## Crystals of the NiAs type, lattice parameter a, bulk modulus, shear modulus and Poisson's ratio

The table lists lattice parameter a, bulk modulus, shear modulus and Poisson's ratio for 10 crystals of the NiAs type, all calculated with HSE06 in the unnamed plane-wave code.

| crystal | a (Å) | bulk modulus (GPa) | shear modulus (GPa) | Poisson's ratio |
|---|---|---|---|---|
| AuPb | 4.5684 | 67 | 16 | 0.3891 |
| AuSi | 3.8836 | 114 | 20 | 0.4189 |
| PdPb | 4.2626 | 91 | 22 | 0.3885 |
| PdGe | 3.6602 | 137 | 25 | 0.4148 |
| BaO | 3.7819 | 74 | 29 | 0.3239 |
| RhPb | 4.0101 | 128 | 41 | 0.3559 |
| SrO | 3.5447 | 89 | 48 | 0.2714 |
| MoAs | 3.3012 | 209 | 137 | 0.2305 |
| MoP | 3.1911 | 246 | 169 | 0.2207 |
| MoC | 2.8859 | 381 | 226 | 0.2529 |

There is a general tendency here for a larger lattice parameter a to go with a lower shear modulus. RhPb goes against this: its lattice parameter a is larger than that of PdGe (4.0101 Å against 3.6602 Å), yet its shear modulus of 41 GPa is higher than the 25 GPa of PdGe. Range of lattice parameter a: from 2.8859 Å for MoC up to 4.5684 Å for AuPb. Taking only the 3 crystals that contain molybdenum gives a mean lattice parameter a of 3.1261 Å. All other entries give 3.9588 Å.